This table covers 8 point defects in crystals that contain sulfur. For each, it gives the maximum shift of a host atom and outward shift of the neighbours, calculated with PET-OMat-S in UPET.

| crystal | crystal structure | defect | max. shift of a host atom (Å) | mean outward shift of neighbours (Å) |
|---|---|---|---|---|
| CrCuS2 | R3m | S vacancy (4-fold site), cell of 27 atoms | 0.067 | 0.02 |
| TaS2 | – | S-on-Ta antisite, sheet, cell of 36 atoms | 0.215 | 0.13 |
| RuS2 | Pa-3 | S vacancy, cell of 23 atoms | 0.236 | 0.00 |
| TaPbS2 | P6_3/mmc | S vacancy, cell of 31 atoms | 1.670 | -0.08 |
| Al5CuS8 | F-43m | S vacancy (next to 3 Al and 1 Cu), cell of 27 atoms | 0.611 | -0.11 |
| Sc2ZnS4 | spinel | S vacancy, cell of 27 atoms | 1.237 | -0.22 |
| ZnS | P6_3mc | Zn vacancy (site 2 of 4), cell of 47 atoms | 0.104 | -0.04 |
| Zn2Cd2Se3S | Pm | Se vacancy (site 3 of 3), cell of 31 atoms | 1.068 | -0.05 |

A trend links the two properties. When the maximum shift of a host atom is larger, the outward shift of the neighbours is usually smaller. Compare the S-on-Ta antisite in TaS2 with the S vacancy in CrCuS2. The maximum shift of a host atom of the S-on-Ta antisite in TaS2 is larger, at 0.215 Å against 0.067 Å. But its outward shift of the neighbours is larger, at 0.13 Å against 0.02 Å. The mean outward shift of the neighbours is -0.10 Å among the 3 crystals that contain zinc and -0.01 Å among the remaining ones.